Computed densities of states near the Fermi level of selected crystals that contain tantalum

For 12 crystals that contain tantalum, the densities of states near the Fermi level were calculated with the unnamed plane-wave code at the r2SCAN+SOC level and are given in the table. Structural relaxation had been carried out beforehand with PBE. The mean atomic mass is not a result of the calculations. It follows directly from the chemical formula.

```
crystal    structure  mean atomic mass (u)  DOS within 0.2 eV of the Fermi level (states/eV per atom)
Ta2CuPt       P4/mmm                 155.1                                                      0.846
TiTaN2         P-3m1                  64.2                                                      0.562
TiTaNb2C3        R3m                  64.4                                                      0.515
Ta3Te4          C2/m                 150.5                                                      0.491
TaW2N3         P-6m2                  98.4                                                      0.445
Ta3Mo2C5        Immm                  79.5                                                      0.439
TaNb2VC3         R3m                  64.8                                                      0.434
TaPt2Si       Pmc2_1                 149.8                                                      0.431
Ta2NbGe6        C222                  99.0                                                      0.366
TaSi2         P6_222                  79.0                                                      0.338
TaN         wurtzite                  97.5                                                      0.189
TaN          WC type                  97.5                                                      0.019
```

The density of states near the Fermi level ranges from 0.019 states/eV per atom for TaN (WC type) to 0.846 states/eV per atom for Ta2CuPt. The values show no clear connection between density of states near the Fermi level and mean atomic mass. The density of states near the Fermi level of Ta3Mo2C5 is 0.439 states/eV per atom and that of TaPt2Si is 0.431 states/eV per atom, almost equal. Their mean atomic masses differ clearly, 79.5 u against 149.8 u.